Comparison of band gap, lattice parameter b and mean nearest-neighbour distance across crystals of space group P2/m that contain nitrogen

Below are the band gap, lattice parameter b and mean nearest-neighbour distance of 13 crystals of space group P2/m that contain nitrogen. Every value was computed with LDA using CP2K.

```
crystal      band gap (eV)  b (Å)  mean nearest-neighbour distance (Å)
Y2ScInN4               0.6  3.320                               2.3092
YScIn2N4               1.8  3.313                               2.2857
YScInN3                1.0  3.303                               2.2872
YScGaInN4              1.5  3.255                               2.2582
Y2Sc2AlInN6            0.6  3.254                               2.2409
Y3Sc2AlN6              0.0  3.233                               2.2398
Y2AlGaN4               1.0  3.210                               2.1939
YScGa2N4               1.3  3.174                               2.1733
Sc2GaInN4              1.5  3.169                               2.1937
YScAlN3                0.2  3.160                               2.1847
Sc8AlInN10             0.3  3.134                               2.1824
ScGa2InN4              0.7  3.110                               2.1403
Sc2AlGa3N6             0.5  3.027                               2.0999
```

Crystals with a larger lattice parameter b mostly show a larger mean nearest-neighbour distance as well, with some exceptions. Comparing YScGa2N4 and YScAlN3 shows an exception. The lattice parameter b is larger for YScGa2N4 (3.174 Å) than for YScAlN3 (3.160 Å). The mean nearest-neighbour distance, however, is smaller for YScGa2N4 (2.1733 Å) than for YScAlN3 (2.1847 Å).